Listed below are the Poisson's ratio and elastic constant C12 of 8 crystals that contain carbon. All values were calculated at the PBEsol level, with the unnamed code used throughout.

| crystal | structure | Poisson's ratio | C12 (GPa) |
|---|---|---|---|
| ZnCdC2N4 | R-3m | 0.40 | 75.3 |
| TiRuWC | P6_3mc | 0.35 | 201.9 |
| HfNbCN | P4/mmm | 0.24 | 233.1 |
| NbC | NiAs type | 0.30 | 175.9 |
| Si14SnC | P-42m | 0.25 | 67.9 |
| VMoSi2C4 | P3m1 | 0.33 | 141.5 |
| Nb4CN3 | P4/mmm | 0.28 | 310.8 |
| In4C3 | R-3m | 0.28 | 92.8 |

The elastic constant C12 and the Poisson's ratio appear to be unrelated within this set. The highest Poisson's ratio in the table is found for ZnCdC2N4 (0.40), and the lowest for HfNbCN (0.24). The mean Poisson's ratio is 0.27 for the 3 crystals that contain niobium and 0.32 for those that do not.

It should be kept in mind that the synthesis of all these crystals is not demonstrated by such calculations, and some are known only on paper.